**Ionisation energy and electron affinity in films that contain oxygen from calculations**

This table lists the ionisation energy and electron affinity of 8 films that contain oxygen. The values were calculated with BLYP in VASP 6.6.1. The structures used here come from an earlier relaxation with PBE.

| crystal | crystal structure | film | ionisation energy (eV) | electron affinity (eV) |
|---|---|---|---|---|
| HfGeO4(100) | Cmmm | 6.6 Å | 7.88 | 6.3 |
| ZrO2(100) | Pca2_1 | 10.6 Å | 6.95 | 3.2 |
| CO2(001) | P4_12_12 | 4.2 Å | 8.97 | 3.8 |
| SiO2(0001) | P3_121 | 7.4 Å | 8.31 | 4.9 |
| MgZnO2(11-20) | P3m1 | 6.6 Å | 5.70 | 3.4 |
| In2Ge2O7(110) | C2/m | 15.9 Å | 7.26 | 5.8 |
| AgReO4(001) | I4_1/a | 11.6 Å | 7.32 | 4.9 |
| ZnO(110) | rock salt | 13.8 Å | 5.01 | 5.0 |

I could not find a clear trend between the electron affinity and the ionisation energy in this table. The largest electron affinity in the table belongs to HfGeO4(100) (6.3 eV). The smallest electron affinity belongs to ZrO2(100) (3.2 eV).